Density of states near the Fermi level and defect formation energy of strontium vacancies

The table below lists the density of states near the Fermi level and defect formation energy of 8 strontium vacancies, all calculated with r2SCAN in VASP 6.6.1.

```
crystal,crystal structure,defect,DOS within 0.4 eV of the Fermi level (states/eV per atom),defect formation energy (eV)
Sr,bcc,"Sr vacancy, cell of 31 atoms",1.5,0.924
Ba2Sr7,P-3m1,"Sr vacancy (next to 3 Ba and 5 Sr), cell of 35 atoms",1.4,0.945
SrN2,I4/mmm,"Sr vacancy, cell of 23 atoms",0.5,1.022
SrNi2Ge,P6_3/mmc,"Sr vacancy, cell of 31 atoms",0.6,2.750
SrAl2Si2,P-3m1,"Sr vacancy, cell of 29 atoms",0.2,3.701
SrPtAs,P6_3/mmc,"Sr vacancy, cell of 23 atoms",0.6,4.513
SrPd3O4,Pm-3n,"Sr vacancy, cell of 31 atoms",0.4,7.433
Sr3NbAl2O9,P-3m1,"Sr vacancy (site 2 of 2), cell of 44 atoms",0.4,9.592
```

If we compare the density of states near the Fermi level with the defect formation energy, the one generally rises as the other falls, though not in every case. One exception is the Sr vacancy in SrPtAs compared with the Sr vacancy in SrN2. Although the density of states near the Fermi level of the Sr vacancy in SrPtAs is higher, at 0.6 states/eV per atom against 0.5 states/eV per atom, its defect formation energy of 4.513 eV is higher than the 1.022 eV of the Sr vacancy in SrN2. Of all the crystals listed, the Sr vacancy in Sr has the highest density of states near the Fermi level (1.5 states/eV per atom) and the Sr vacancy in SrAl2Si2 the lowest (0.2 states/eV per atom).